We ran PBEsol calculations in Quantum ESPRESSO 7.5 for 17 point defects in crystals that contain oxygen, and the table gives their defect formation energy, outward shift of the neighbours and gap between filled and empty levels.

| crystal | crystal structure | defect | defect formation energy (eV) | mean outward shift of neighbours (Å) | gap between filled and empty levels (eV) |
|---|---|---|---|---|---|
| HfTiO4 | P2_1 | Hf vacancy, cell of 23 atoms | 16.509 | 0.15 | 0.000 |
| BaSrTi2O6 | Cm | Ti vacancy (site 1 of 2), cell of 29 atoms | 14.950 | 0.13 | 0.000 |
| Na6S2ClO8F | Fm-3m | Cl-on-S antisite, cell of 36 atoms | 9.478 | 0.13 | 0.515 |
| Sr2PbO4 | Pbam | Sr vacancy, cell of 27 atoms | 8.742 | 0.19 | 0.000 |
| Sr2MnO4 | I4/mmm | Mn vacancy, cell of 27 atoms | 8.543 | 0.19 | 0.000 |
| Ba2HfTiO6 | Amm2 | O vacancy (next to 1 Hf and 1 Ti), cell of 29 atoms | 6.226 | 0.04 | 0.000 |
| HfTiSi2O8 | P3 | O vacancy (site 3 of 4), cell of 35 atoms | 5.829 | -0.30 | 3.042 |
| ZrHf2TiO8 | Pm | O vacancy (next to 2 Hf and 1 Ti), cell of 23 atoms | 5.356 | 0.01 | 0.474 |
| ScTaPb2O6 | Amm2 | O vacancy (next to 2 Sc), cell of 29 atoms | 4.843 | 0.09 | 0.939 |
| La2CrFeO6 | R-3 | O vacancy, cell of 29 atoms | 4.533 | -0.06 | 0.000 |
| AlInO3 | P6_3/mmc | In-on-Al antisite, cell of 30 atoms | 3.878 | 0.18 | 2.185 |
| YAlO3 | Imma | Al-on-Y antisite, cell of 40 atoms | 3.647 | -0.28 | 4.311 |
| Cu2O | Pn-3m | O vacancy, cell of 23 atoms | 2.083 | -0.33 | 0.945 |
| Cr2CoO4 | spinel | Cr vacancy, cell of 27 atoms | 2.048 | 0.20 | 0.000 |
| YSc2AlO6 | Cm | Al-on-Sc antisite (site 2 of 2), cell of 30 atoms | 1.733 | -0.08 | 3.868 |
| ScAlBi2O6 | R3 | Al-on-Bi antisite (site 2 of 2), cell of 30 atoms | -2.462 | -0.29 | 2.679 |
| MgZnO2 | R-3m | Mg-on-Zn antisite, cell of 28 atoms | -2.873 | -0.02 | 2.741 |

Crystals with a larger outward shift of the neighbours mostly have a smaller gap between filled and empty levels. The tendency does not hold for the In-on-Al antisite in AlInO3 and the O vacancy in La2CrFeO6. The outward shift of the neighbours of the In-on-Al antisite in AlInO3 is larger, at 0.18 Å against -0.06 Å, but its gap between filled and empty levels is larger: 2.185 eV against 0.000 eV. Here the defects carry no charge, and their energies refer to exchange of atoms with the pure elements.